**Calculated transverse speed of sound and volume per atom for crystals that contain tellurium**

The transverse speed of sound and volume per atom shown here for 17 crystals that contain tellurium were obtained by calculation, with LDA as the method and CP2K 2026.2 as the program.

| crystal | structure | transverse speed of sound (km/s) | volume per atom (Å³) |
|---|---|---|---|
| NiTe2 | Pa-3 | 2.23 | 20.90 |
| MnTe | NiAs type | 2.08 | 21.52 |
| Zn4TeSe2S | I-42m | 2.41 | 22.24 |
| Ge2TeSe | Pm | 2.27 | 23.98 |
| GeTe | rock salt | 2.74 | 25.54 |
| Ge2SnTe2Se | P3m1 | 2.13 | 25.91 |
| GeTe | R3m | 2.31 | 25.99 |
| GeSb2Te2Se2 | R-3m | 2.22 | 26.09 |
| Sn7TeSe6 | C2/m | 2.25 | 26.32 |
| Hg4TeS3 | I-42m | 1.36 | 26.79 |
| ZnCdTeSe | Pmm2 | 1.88 | 27.35 |
| ZnHgTeSe | Pmm2 | 1.66 | 27.57 |
| CdHgTeS | P3m1 | 1.46 | 29.00 |
| Cd2TeSe | R3m | 1.62 | 30.48 |
| CdTe | zinc blende | 1.60 | 33.55 |
| HgCdTe2 | P3m1 | 1.43 | 33.77 |
| RbKTe | half-Heusler | 1.42 | 45.08 |

No crystal in the table exceeds GeTe (rock salt) in transverse speed of sound, which reaches 2.74 km/s there, and none falls below Hg4TeS3, at 1.36 km/s. On the whole, crystals with a higher transverse speed of sound have a smaller volume per atom, though there are exceptions.

GeTe (R3m) does not fit this tendency: its transverse speed of sound is higher than that of MnTe (2.31 km/s against 2.08 km/s), yet its volume per atom is larger (25.99 Å³ against 21.52 Å³). The mean transverse speed of sound is 1.48 km/s for the 4 crystals that contain mercury and 2.09 km/s for all the others.